Calculated band gaps of crystals of 6 elements

Using SIESTA 5.4.2 at the PBEsol level, we obtain the band gaps of 11 crystals of 6 elements, listed in the table. The formula fixes the mean atomic mass, so this column is not a calculated result.

| crystal | structure | band gap (eV) | mean atomic mass (u) |
|---|---|---|---|
| Ba2CoCu2SeSO2 | Cmmm | 0.0 | 67 |
| Ba4Co2Cu4SeS3O4 | Amm2 | 0.0 | 64 |
| Ba4Co2Cu4Se3SO4 | Amm2 | 0.0 | 70 |
| Sr2ZrTi2SnPb2O12 | I4mm | 1.8 | 54 |
| Ba2Sr2Zr2SnPbO12 | P-4m2 | 2.1 | 58 |
| BaSnC2S2N2Cl2 | Pm | 2.3 | 44 |
| BaCdC2S2N2Cl2 | Pm | 2.4 | 44 |
| BaPbC2S2N2Cl2 | Pm | 2.7 | 53 |
| Li4MgZnSiGeO8 | Pm | 3.8 | 22 |
| Li4H8I2BrClO4 | Pm | 4.1 | 23 |
| Li4H8IBr2ClO4 | Pm | 4.2 | 21 |

The 3 crystals that contain selenium have a mean band gap of 0.0 eV, and the others have one of 2.9 eV. The table shows a tendency for the band gap to decrease as the mean atomic mass increases. A comparison of BaPbC2S2N2Cl2 and BaSnC2S2N2Cl2 runs against this tendency. BaPbC2S2N2Cl2 has the higher mean atomic mass of the two (53 u against 44 u), while its band gap (2.7 eV) is larger than that of BaSnC2S2N2Cl2 (2.3 eV). As a rule, PBEsol gives band gaps below the measured ones.